For 16 point defects in crystals that contain silicon, the gap between filled and empty levels, change in volume per atom and substitution energy were calculated with PBEsol using the unnamed plane-wave code. The results are given in the table below.

| crystal | crystal structure | defect | gap between filled and empty levels (eV) | change in volume (%) | substitution energy (eV) |
|---|---|---|---|---|---|
| SiO2 | C2/c | Bi-doped, cell of 24 atoms | 0.23 | 4.33 | 7.260 |
| CdSiN2 | Pna2_1 | P-doped, cell of 32 atoms | 1.09 | 4.16 | 2.169 |
| In2Si2O7 | Fd-3m | Ga-doped, cell of 44 atoms | 0.00 | 2.04 | 4.546 |
| ZnAg2SiO4 | Pc | Hg-doped, cell of 32 atoms | 0.31 | 2.01 | 2.754 |
| Si3N4 | P6_3/m | Pd-doped, cell of 42 atoms | 0.12 | 1.43 | 8.520 |
| Si2N2O | Cmc2_1 | V-doped, cell of 40 atoms | 0.36 | 1.41 | 2.112 |
| Si9Ge5 | R3m | Sb-doped, cell of 42 atoms | 0.00 | 0.93 | 1.068 |
| ZnGa2SiAs4 | I-42m | Cd-doped, cell of 40 atoms | 0.00 | 0.88 | 1.130 |
| Mg2Si2AsP3 | C2 | Sb-doped, cell of 64 atoms | 1.05 | 0.73 | 0.785 |
| SiC | P3m1 | Li-doped, cell of 70 atoms | 0.26 | 0.64 | 5.776 |
| TiSiC2 | R3m | Hf-doped, −1% biaxial strain in the (0001) plane, cell of 64 atoms | 1.16 | 0.40 | 0.345 |
| CdSiAs2 | I-42d | Ge-doped, cell of 32 atoms | 0.00 | 0.24 | 1.117 |
| K2Ag2SiGeO6 | C2 | Zn-doped, cell of 36 atoms | 0.00 | −0.85 | −0.533 |
| BaSi2 | Pnma | Be-doped, cell of 24 atoms | 0.07 | −0.97 | 1.938 |
| ZrSiO4 | I4_1/amd | B-doped, cell of 48 atoms | 0.12 | −1.26 | 3.780 |
| Si2CN4 | Aea2 | Ge-doped, cell of 28 atoms | 2.61 | −2.53 | 2.890 |

The data gave no indication that the substitution energy and the gap between filled and empty levels were related. The mean gap between filled and empty levels was 1.34 eV among the 3 crystals that contain carbon and 0.26 eV among those that did not.

All defects were neutral, and their energies refer to atoms exchanged with the pure elements.